**Point defects in crystals that contain silver: calculated change in volume per atom, maximum atomic spin moment and distance to the site's neighbours**

For 9 point defects in crystals that contain silver, we calculated the change in volume per atom, maximum atomic spin moment and distance to the site's neighbours with PBE, using the unnamed plane-wave code. The results are given below.

| crystal | crystal structure | defect | change in volume (%) | max. spin moment of an atom (μB) | mean distance to neighbours (Å) |
|---|---|---|---|---|---|
| Mg6InAg | P4/mmm | Mn-doped, cell of 32 atoms | -1.7 | 3.786 | 3.087 |
| Ga4FeAgSe8 | C2 | Bi-doped, cell of 28 atoms | 2.3 | 3.250 | 2.793 |
| NiAgAuPd | Cm | 16.7% Cu | -1.0 | 0.425 | 2.761 |
| Cs2YAgF6 | Fm-3m | Cd-doped, cell of 40 atoms | 1.4 | 0.251 | 2.546 |
| CrAgSe2 | R3m | Co-doped, +1% biaxial strain in the (0001) plane, cell of 28 atoms | -1.5 | 2.883 | 2.537 |
| LaHf2AgO6 | Pmn2_1 | N-doped, cell of 40 atoms | 0.4 | 0.372 | 2.156 |
| NiAgO2 | R-3m | 25% Ge | 2.3 | 1.032 | 1.938 |
| Cd2AgCCl | P4mm | Ni-doped, cell of 30 atoms | -1.1 | 0.605 | 1.898 |
| AgHF2 | R-3m | O-doped, cell of 32 atoms | -2.1 | 0.174 | 1.012 |

Across these crystals, the distance to the site's neighbours does not follow the change in volume per atom in any clear way.